**Memo on density, phonon-limited resistivity at 300 K, elastic constant C13 and electron mean free path at 300 K of crystals of three elements**

The density, phonon-limited resistivity at 300 K, elastic constant C13 and electron mean free path at 300 K of 10 crystals of three elements are tabulated below. I obtained them from calculations with PBEsol, carried out in the unnamed code.

```
crystal   structure  density (g/cm³)  resistivity from phonons at 300 K (μΩ cm)  C13 (GPa)  electron mean free path at 300 K (nm)
ZrTiGe        P-62m            6.641                                       36.9      104.3                                    6.7
Ti2AlCu      P4/mmm            5.281                                       28.8      110.5                                    5.0
V2GaC          R-3m            6.515                                       20.0      110.8                                    6.5
InNiCu2      P4/mmm            9.480                                        7.6      122.8                                   11.3
Ta2Nb4C3      P-3m1           10.323                                       26.7      133.8                                   11.3
NiCuRu         P3m1           10.389                                       13.3      135.6                                    5.5
InAu2Pd       I-4m2           14.983                                        9.4      143.1                                   11.2
VMoC           P3m1            7.700                                       11.1      150.3                                    9.0
TiTa2Mo3     P4/mmm           12.061                                       11.7      172.3                                    5.6
Zr2W3N5       P-6m2           12.397                                       53.1      184.1                                    4.7
```

The data show a positive link between density and elastic constant C13, although some crystals may not follow it. I find that Ta2Nb4C3 and VMoC break the tendency. Ta2Nb4C3 has the higher density (10.323 g/cm³ to 7.700 g/cm³), while its elastic constant C13, 133.8 GPa, is lower than that of VMoC, 150.3 GPa. A further counterexample is InAu2Pd compared with TiTa2Mo3. The density of InAu2Pd is higher (14.983 g/cm³ vs. 12.061 g/cm³), while its elastic constant C13 of 143.1 GPa is lower than the 172.3 GPa I computed for TiTa2Mo3. I find the highest elastic constant C13 for Zr2W3N5, 184.1 GPa, and the lowest elastic constant C13 for ZrTiGe, 104.3 GPa.